Below you will find 10 films that contain niobium, together with their surface energy and work function. These numbers were calculated using the unnamed plane-wave code and PBE.

```
crystal         crystal structure    film  surface energy (J/m²)  work function (eV)
NbMo5(100)                   P2/m   8.3 Å                   3.10               3.953
TaNb2N3(10-10)                R32   8.9 Å                   2.93               4.167
ScNbC2(11-20)                R-3m   6.4 Å                   2.77               3.348
TaNb2P3(11-20)              P-6m2  10.0 Å                   2.40               4.050
TiNbMo2(010)                 Imm2   4.5 Å                   2.36               4.324
TaNbRu2(110)               P4/mmm   6.5 Å                   2.35               4.583
Ta2NbGe6(001)                C222  13.6 Å                   1.73               4.381
TiNbGe4(010)                 Amm2   5.6 Å                   1.44               4.444
NbMoAs2(10-10)              P-3m1  11.5 Å                   1.29               4.560
TiNb3O8(010)                 Cmmm   3.5 Å                   1.01               5.245
```

The largest work function in this table is that of TiNb3O8(010), 5.245 eV, while the smallest is that of ScNbC2(11-20), 3.348 eV. There is a tendency here: the larger the work function, the lower the surface energy. It does not hold for every pair. Compared with TiNbGe4(010), TaNbRu2(110) has the larger work function (4.583 eV against 4.444 eV), yet its surface energy of 2.35 J/m² is higher than the 1.44 J/m² of TiNbGe4(010).